Crystals that contain silicon compared by density of states near the Fermi level and mean nearest-neighbour distance

For this exercise we calculated the density of states near the Fermi level and mean nearest-neighbour distance of 11 crystals that contain silicon with PBE, using Quantum ESPRESSO, and collected the results in the table. No calculation is behind the mean atomic mass. The formula of each crystal determines it.

| crystal | DOS within 0.2 eV of the Fermi level (states/eV per atom) | mean atomic mass (u) | mean nearest-neighbour distance (Å) |
|---|---|---|---|
| SrCd2Si2 (P-3m1) | 0.67 | 73.7 | 2.7924 |
| Pt2Si (P-62m) | 0.21 | 139.4 | 2.4289 |
| TiTa2WSi4 (Pmm2) | 0.44 | 88.2 | 2.6260 |
| Co6SiGe (P4/mmm) | 1.49 | 56.8 | 2.4710 |
| W3Si5Ge (Cm) | 0.11 | 85.0 | 2.6178 |
| ZrRuSi2 (P4/mmm) | 0.54 | 62.1 | 2.7657 |
| Si3Ge3PbC (R3m) | 0.29 | 65.2 | 2.2083 |
| LaAlAu3Si (P2/m) | 0.37 | 130.8 | 2.7824 |
| BaHfInSi2 (Cmmm) | 0.39 | 97.4 | 2.7760 |
| Si3Pb4C (P3m1) | 0.27 | 115.6 | 2.4790 |
| MoSi (Cmmm) | 0.76 | 62.0 | 2.5323 |

The density of states near the Fermi level is highest for Co6SiGe, at 1.49 states/eV per atom, and lowest for W3Si5Ge, at 0.11 states/eV per atom. Crystals with a higher density of states near the Fermi level mostly have a lower mean atomic mass, although this is a tendency rather than a strict rule. Compare LaAlAu3Si with W3Si5Ge. Although LaAlAu3Si has the higher density of states near the Fermi level of the two (0.37 states/eV per atom against 0.11 states/eV per atom), its mean atomic mass of 130.8 u is higher than the 85.0 u of W3Si5Ge.